## Crystals that contain lanthanum: effective electron mass, density and minimum direct gap

Listed here are 11 crystals that contain lanthanum with their effective electron mass, density and minimum direct gap, all calculated at the r2SCAN level using VASP.

| crystal | structure | electron mass (mₑ) | density (g/cm³) | minimum direct gap (eV) |
|---|---|---|---|---|
| La2Zr2O7 | Fd-3m | 1.07 | 6.015 | 4.525 |
| LaScSi2O7 | C2 | 2.08 | 4.156 | 5.437 |
| La2TaNbO8 | C2 | 2.83 | 6.794 | 4.454 |
| LaAuS2 | Pnnm | 0.39 | 6.471 | 1.950 |
| La2LuAlO6 | C2/m | 1.06 | 7.493 | 4.405 |
| LaMgScO4 | I4mm | 0.65 | 5.266 | 3.340 |
| LaY2AlO6 | Pmn2_1 | 0.53 | 5.246 | 4.449 |
| KLaSiS4 | P2_1/m | 1.69 | 3.049 | 3.144 |
| La2MgTiO6 | R-3 | 2.32 | 6.105 | 3.779 |
| LaLuY2O6 | Pm | 1.19 | 6.936 | 4.516 |
| LaVO4 | I4_1/amd | 1.24 | 4.623 | 3.436 |

The density ranges from 3.049 g/cm³ for KLaSiS4 to 7.493 g/cm³ for La2LuAlO6. In this table there is no clear relation between effective electron mass and density.